For 12 crystals of space group P4mm, the table gives formation energies as calculated with rev-vdW-DF2 in Quantum ESPRESSO 7.5. The mean atomic mass needs no calculation of the crystal, since the formula fixes it.

```
crystal     formation energy (eV/atom)  mean atomic mass (u)
CuSn2SbBr8                      -0.613                  88.5
ZnSnS2                          -0.400                  62.1
ScInPCl                         -0.873                  56.5
In2CuAg                          0.086                 100.3
CuSn2SbF8                       -1.984                  47.9
ScInPI                          -0.689                  79.4
HgSnS2                          -0.183                  95.9
W4PI                             0.204                 148.9
Ge4TeSe3                        -0.204                  81.9
Au2Rh2SeC                        0.654                 115.1
Cd7SnSe6S2                      -0.531                  90.2
MgSnS2                          -0.805                  51.8
```

Of the crystals in the table, Au2Rh2SeC has the highest formation energy, 0.654 eV/atom, and CuSn2SbF8 the lowest formation energy, -1.984 eV/atom. A tendency is clear: where the mean atomic mass is higher, the formation energy is mostly higher too.

CuSn2SbBr8 runs against this: its mean atomic mass is higher than that of ZnSnS2 (88.5 u against 62.1 u), yet its formation energy, -0.613 eV/atom, is lower than the -0.400 eV/atom of ZnSnS2. For the 6 crystals that contain tin, the mean formation energy comes to -0.753 eV/atom. The other crystals give a mean of -0.137 eV/atom.